### Crystals of 5 elements: effective hole mass, volume per atom and formation energy

Listed are 17 crystals of 5 elements and their effective hole mass, volume per atom and formation energy. The calculations used PBEsol and were carried out in the unnamed code. The mean atomic mass is not a calculated result. It follows from the chemical formula.

| crystal | hole mass (mₑ) | mean atomic mass (u) | volume per atom (Å³) | formation energy (eV/atom) |
|---|---|---|---|---|
| BiSbAsPO8 (Pm) | 0.9 | 47.05 | 14.076 | -1.639 |
| Hf3SiGe2Sn2O16 (Pmm2) | 1.9 | 50.09 | 11.097 | -2.426 |
| ZrHf5Ni3Pt3Ge6 (Pmm2) | 0.5 | 121.15 | 17.680 | -0.877 |
| Mg3ZnCd2Se3S3 (P31m) | 0.3 | 58.02 | 24.320 | -0.993 |
| Al2B4Sb2AsP3 (Cm) | 0.3 | 42.38 | 16.945 | 0.017 |
| SrMgMoPbO6 (I-4) | 1.3 | 51.11 | 12.310 | -2.300 |
| Al4Ga2SbAs3P2 (P1) | 0.2 | 54.65 | 22.835 | -0.374 |
| ScInSiGeO7 (P1) | 2.0 | 33.86 | 12.206 | -2.455 |
| Zn2CdHgSe2S2 (Pm) | 0.1 | 83.23 | 23.588 | -0.539 |
| BaCaWPbO6 (I-4) | 1.3 | 66.44 | 14.218 | -2.463 |
| Zn4Cd8Te4SeS7 (P1) | 0.3 | 82.27 | 25.851 | -0.546 |
| Cs4ZrHfIBr11 (Cm) | 1.0 | 100.40 | 35.730 | -1.802 |
| Mg3Zn2CdSe3S3 (P31m) | 0.3 | 54.10 | 23.386 | -1.017 |
| TiZn2Ni2SiO8 (Imm2) | 1.6 | 32.29 | 9.913 | -1.829 |
| Zn3In3As2PTe3 (Cm) | 0.4 | 92.02 | 27.600 | -0.292 |
| Y2Cu2SeSO2 (Imma) | 0.7 | 55.99 | 15.249 | -2.059 |
| Al2B4Sb2As3P (Cm) | 0.3 | 49.71 | 17.677 | 0.084 |

Where the formation energy is higher, the effective hole mass is mostly smaller. Al2B4Sb2As3P and Zn2CdHgSe2S2 go against this. Although Al2B4Sb2As3P has the higher formation energy of the two (0.084 eV/atom and -0.539 eV/atom), its effective hole mass of 0.3 mₑ is larger than the 0.1 mₑ of Zn2CdHgSe2S2.